The following table reports calculated values of the change in volume per atom, distance to the site's neighbours and density of states near the Fermi level for 8 point defects in crystals that contain oxygen, obtained at the AM05 level in SIESTA 5.4.2.

```
crystal	crystal structure	defect	change in volume (%)	mean distance to neighbours (Å)	DOS within 0.4 eV of the Fermi level (states/eV per atom)
BaNbO3	P6_3/mmc	Cs-doped, cell of 30 atoms	1.458	2.984	0.249
NaTi2O3	P-3m1	8.33% F	2.244	2.288	0.390
RuO2	rutile	25% Co	-4.118	1.903	0.600
Sr2CuO4	I4/mmm	N-doped, cell of 35 atoms	0.884	1.831	0.480
TiNbO4	Imm2	25% N	-1.428	1.965	0.000
CoPtO2	R-3m	14.3% Ag	1.028	2.103	0.331
BaBiO3	C2/m	8.33% N	-0.768	2.191	0.190
Ba2LiOsO6	Fm-3m	16.7% S	13.749	2.327	0.553
```

In most of these crystals a larger distance to the site's neighbours is matched by a larger change in volume per atom, although this holds as a tendency rather than a rule. A counterexample is provided by TiNbO4 with 25% N, whose distance to the site's neighbours is larger than that of N-doped Sr2CuO4 (1.965 Å against 1.831 Å) while its change in volume per atom is smaller (-1.428 % against 0.884 %).